## Calculated density and mean nearest-neighbour distance for crystals of 5 elements

We calculated the density and mean nearest-neighbour distance of 12 crystals of 5 elements with SevenNet-0+D3(BJ), using SevenNet 0.13.0. The results are collected in the table. We did not compute the mean atomic mass. It was obtained from the chemical formula.

| crystal | density (g/cm³) | mean nearest-neighbour distance (Å) | mean atomic mass (u) |
|---|---|---|---|
| Mg2ZnCdSeS3 (Cm) | 3.61 | 2.4171 | 50 |
| ZnBeGeSnP4 (I-4) | 4.16 | 2.2377 | 49 |
| BaSrNbBiO6 (I-4) | 6.70 | 2.1824 | 62 |
| Ba2SrZr2Nb2O12 (R-3m) | 5.47 | 2.1704 | 49 |
| LaYSc3BiO9 (Cm) | 6.01 | 2.1451 | 48 |
| LaScAl4Bi2O12 (P-42m) | 7.17 | 1.9834 | 45 |
| Hf4SiGeSn2O16 (Pmmm) | 7.86 | 1.9466 | 55 |
| HfSi2GeSn2N8 (Cm) | 7.05 | 1.9127 | 47 |
| NaLi3Ta2Nb2O12 (Cm) | 4.39 | 1.9124 | 39 |
| HfTiSiSnO8 (I-4m2) | 6.05 | 1.8272 | 42 |
| CdSiGeSnO7 (P1) | 5.27 | 1.7669 | 40 |
| ScInSiGeO7 (P1) | 4.53 | 1.7611 | 34 |

The largest mean nearest-neighbour distance in the table was found for Mg2ZnCdSeS3, at 2.4171 Å. The smallest mean nearest-neighbour distance was that of ScInSiGeO7, at 1.7611 Å. On the whole, the mean atomic mass tended to be higher where the mean nearest-neighbour distance was larger. The trend did not hold for ZnBeGeSnP4 and Hf4SiGeSn2O16: ZnBeGeSnP4 had the larger mean nearest-neighbour distance (2.2377 Å, against 1.9466 Å for Hf4SiGeSn2O16), but its mean atomic mass, 49 u, was lower than that of Hf4SiGeSn2O16, 55 u. Likewise, Mg2ZnCdSeS3 had a larger mean nearest-neighbour distance than BaSrNbBiO6, 2.4171 Å as opposed to 2.1824 Å, while the mean atomic mass of Mg2ZnCdSeS3 was lower than that of BaSrNbBiO6, 50 u as opposed to 62 u. BaSrNbBiO6 and Ba2SrZr2Nb2O12 had nearly the same mean nearest-neighbour distance (2.1824 Å and 2.1704 Å) but clearly different mean atomic masses (62 u and 49 u).